# Table of effective electron mass, density and effective hole mass: crystals that contain phosphorus

Unnamed-code calculations with PBEsol gave the effective electron mass, density and effective hole mass of the 8 crystals that contain phosphorus set out in the table.

| crystal | structure | electron mass (mₑ) | density (g/cm³) | hole mass (mₑ) |
|---|---|---|---|---|
| Zn2Sn2AsP3 | C2 | 0.05 | 4.85 | 0.1 |
| Ga2AsP | P2_1/m | 0.19 | 4.73 | 0.2 |
| AlGaAsP | Pm | 0.11 | 3.92 | 0.2 |
| Mg2Si2As3P | C2 | 0.34 | 3.31 | 0.2 |
| AlGaInBP4 | Pm | 0.52 | 3.80 | 0.3 |
| AlGa3InBP6 | P1 | 0.36 | 3.95 | 0.3 |
| Mg2Si2AsP3 | C2 | 0.34 | 2.66 | 0.3 |
| W2PN3 | Cm | 0.60 | 11.21 | 0.5 |

Of the crystals listed, W2PN3 has the largest effective electron mass, at 0.60 mₑ, whilst Zn2Sn2AsP3 has the smallest, at 0.05 mₑ. Effective electron mass and effective hole mass broadly go together here: a larger effective electron mass usually comes with a larger effective hole mass.